**Computed effective electron mass and band gap for crystals of four elements**

Using PySCF, the effective electron mass and band gap were calculated at the LDA level for 12 crystals of four elements, and the values are summarised in the following table. All calculations were carried out on structures relaxed beforehand with PBE.

```
crystal,electron mass (mₑ),band gap (eV)
BaCaRe2H18 (P-3m1),1.59,3.4
Cs3La3Si2Br4 (Cc),0.60,0.5
Cs3La3Si2Cl4 (Cc),0.58,0.6
KTaAg2S4 (I-42m),0.55,1.3
ScAlInN3 (P3m1),0.50,1.5
BaSrHf2O6 (Fm-3m),0.45,3.6
KNbAg2S4 (I-42m),0.45,0.8
CsRbICl (P4mm),0.39,3.7
CsPbBrCl2 (P4/mmm),0.22,1.7
CsPbBr2Cl (P4/mmm),0.22,1.7
K4Ag2BiSb (Amm2),0.20,0.9
AlInCdTe4 (I-4),0.12,1.1
```

Within this set, the effective electron mass does not vary with the band gap in any systematic way. BaCaRe2H18 shows the largest effective electron mass (1.59 mₑ) and AlInCdTe4 the smallest (0.12 mₑ).